### Calculated Fermi velocities of crystals of two elements

For 9 crystals of two elements, the Fermi velocities were calculated with MS2 using VASP 6.6.1, and the results are collected below. Crystal structures were taken from earlier PBE relaxations. The mean atomic mass is taken from the formulas. It is not an output of the calculations.

| crystal | mean atomic mass (u) | mean Fermi velocity (×10⁵ m/s) |
|---|---|---|
| VW (Cmmm) | 117.4 | 4.86 |
| NaIn (R-3m) | 68.9 | 9.16 |
| VN (rock salt) | 32.5 | 4.33 |
| Ti3Nb (Amm2) | 59.1 | 2.71 |
| RuMo (P4/mmm) | 98.5 | 5.96 |
| CoSi2 (fluorite) | 38.4 | 7.58 |
| NaIn (CsCl type) | 68.9 | 10.53 |
| VS (NiAs type) | 41.5 | 3.42 |
| TiN (rock salt) | 30.9 | 7.36 |

The table shows no clear relation between Fermi velocity and mean atomic mass. The 3 crystals that contain vanadium have a mean Fermi velocity of 4.20 ×10⁵ m/s, the others one of 7.22 ×10⁵ m/s. NaIn (CsCl type) has the highest Fermi velocity (10.53 ×10⁵ m/s) and Ti3Nb the lowest Fermi velocity (2.71 ×10⁵ m/s).